**Crystals of three elements: calculated volume per atom and density**

The table below lists 11 crystals of three elements together with their volume per atom and density, all of which were calculated with PET-MAD-S 1.6 in UPET.

| crystal | volume per atom (Å³) | density (g/cm³) |
|---|---|---|
| Mg2GeO4 (I-42d) | 12.100 | 3.63 |
| Pb6TeS5 (P2/m) | 28.102 | 7.54 |
| KLiSe (P4/nmm) | 24.435 | 2.83 |
| Al3Ga2P5 (I-4m2) | 20.408 | 3.05 |
| InAg6Sn (P4/mmm) | 18.706 | 9.77 |
| Zn5SeS4 (I-4m2) | 20.186 | 4.39 |
| ZrWO5 (I4mm) | 19.372 | 4.35 |
| NbPS (Immm) | 16.290 | 5.30 |
| Ga3InAs4 (I-42m) | 24.160 | 5.36 |
| Ti2Nb3Mo3 (Pmm2) | 16.834 | 8.17 |
| TiNb3N4 (P-6m2) | 10.635 | 7.47 |

- Of all the crystals in the table, Pb6TeS5 has the largest volume per atom, at 28.102 Å³, whereas TiNb3N4 has the smallest volume per atom, at 10.635 Å³.
- For this set of crystals, the density and the volume per atom vary largely independently of one another.
- Density can be written as the mean atomic mass divided by the volume per atom. When the mass is measured in u and the volume in Å³, the factor 1.6605 turns this quotient into a density in g/cm³.
- A close similarity in density does not guarantee one in volume per atom. Pb6TeS5 (7.54 g/cm³) and TiNb3N4 (7.47 g/cm³) are a case in point, with a volume per atom of 28.102 Å³ and 10.635 Å³.
- A mean volume per atom of 14.586 Å³ is found for the 3 crystals that contain niobium, against 20.934 Å³ for all the rest.